## Calculated electron affinity, ionisation energy and band gap of sheets that contain iodine

For 8 sheets that contain iodine, the table reports the electron affinity, ionisation energy and band gap as calculated with LDA in GPAW. The crystal structures come from an earlier relaxation with a different method, rev-vdW-DF2.

\begin{tabular}{lrrrr}
\hline
crystal & form & electron affinity (eV) & ionisation energy (eV) & band gap (eV) \\
\hline
TlAuI4 & 2 layers & 5.606 & 5.783 & 0.2 \\
PbI2 & 2 layers & 3.871 & 6.159 & 2.3 \\
Na2ReI6 & single layer & 5.500 & 6.143 & 0.6 \\
MnI2 & 3 layers & 4.755 & 5.466 & 0.7 \\
TlI & 3 layers & 3.161 & 5.254 & 2.1 \\
BiIO & 2 layers & 5.090 & 6.504 & 1.4 \\
LiAgReI6 & single layer & 5.570 & 5.798 & 0.2 \\
Ge2IN & single layer & 4.525 & 5.363 & 0.8 \\
\hline
\end{tabular}

In most pairs of crystals, the one with the larger band gap has the smaller electron affinity. PbI2 runs against this trend. Its band gap is larger than that of TlI (2.3 eV against 2.1 eV), yet its electron affinity is larger (3.871 eV against 3.161 eV).